Crystals of space group P6_3/mmc: minimum direct gaps

This table summarises the minimum direct gaps of 9 crystals of space group P6_3/mmc. The values are not measured but were calculated with PBE0@PBE in GPAW 26.7.0. The geometries were not optimised in this step, having previously been relaxed with PBEsol. It should be kept in mind that the mean atomic mass is determined by the formula, not by the calculations.

| crystal | minimum direct gap (eV) | mean atomic mass (u) |
|---|---|---|
| KMgBO3 | 6.86 | 20 |
| LuYO3 | 5.85 | 62 |
| AlInO3 | 5.06 | 38 |
| CsO | 4.72 | 74 |
| Zn4Ga2O7 | 3.58 | 39 |
| MgMoN2 | 3.00 | 37 |
| AlInS3 | 2.89 | 48 |
| Si | 2.32 | 28 |
| YAlSe3 | 1.66 | 71 |

Comparing the minimum direct gap with the mean atomic mass across the table reveals no consistent pattern. Of the crystals in the table, 5 contain oxygen. Their mean minimum direct gap is 5.21 eV, while that of the remaining crystals is 2.47 eV. Of the crystals listed, KMgBO3 has the largest minimum direct gap, at 6.86 eV, and YAlSe3 the smallest minimum direct gap, at 1.66 eV.